## Computed values of Young's modulus, Debye temperature, bulk modulus and density for crystals of space group P-3m1

For 18 crystals of space group P-3m1, the Young's modulus, Debye temperature, bulk modulus and density given below were calculated with HSE06, using the unnamed plane-wave code.

| crystal | Young's modulus (GPa) | elastic Debye temperature (K) | bulk modulus (GPa) | density (g/cm³) |
|---|---|---|---|---|
| Ti2VC3 | 545.3 | 1015 | 299.78 | 5.33 |
| VMo3N4 | 633.2 | 851 | 386.55 | 8.67 |
| Nb2VC3 | 543.4 | 833 | 331.05 | 7.35 |
| ZrTiC2 | 440.4 | 810 | 251.38 | 5.91 |
| Zr2VC3 | 465.4 | 794 | 264.31 | 6.54 |
| WMo3N4 | 621.3 | 729 | 405.80 | 11.17 |
| Ta2VC3 | 575.2 | 669 | 340.64 | 12.09 |
| ZrTaC2 | 524.0 | 662 | 291.15 | 10.35 |
| TiAlWC | 327.2 | 558 | 181.21 | 8.44 |
| AlGa2Co2 | 192.2 | 453 | 157.15 | 7.15 |
| Y2O3 | 134.5 | 421 | 151.45 | 5.58 |
| Sc3CoCu2 | 122.0 | 386 | 100.40 | 5.39 |
| Y3Mg2Zn | 80.0 | 316 | 47.93 | 4.03 |
| AlAg | 75.7 | 268 | 85.55 | 6.60 |
| BaCaLi2Bi2 | 60.7 | 225 | 32.08 | 5.75 |
| BaSrLi2Bi2 | 57.0 | 212 | 30.12 | 5.82 |
| La2Se3 | 42.9 | 180 | 51.87 | 5.65 |
| Y2Se3 | 36.2 | 179 | 59.37 | 5.14 |

The highest and lowest values of the Debye temperature are those of Ti2VC3 (1015 K) and Y2Se3 (179 K). Crystals with a higher Young's modulus generally have a higher Debye temperature as well. Contrary to this tendency, the Debye temperature of WMo3N4 (729 K) is lower than that of Nb2VC3 (833 K), even though the Young's modulus of WMo3N4 (621.3 GPa) is higher than that of Nb2VC3 (543.4 GPa). Among the crystals, the 5 that contain vanadium average 832 K in Debye temperature, against 415 K for the remainder.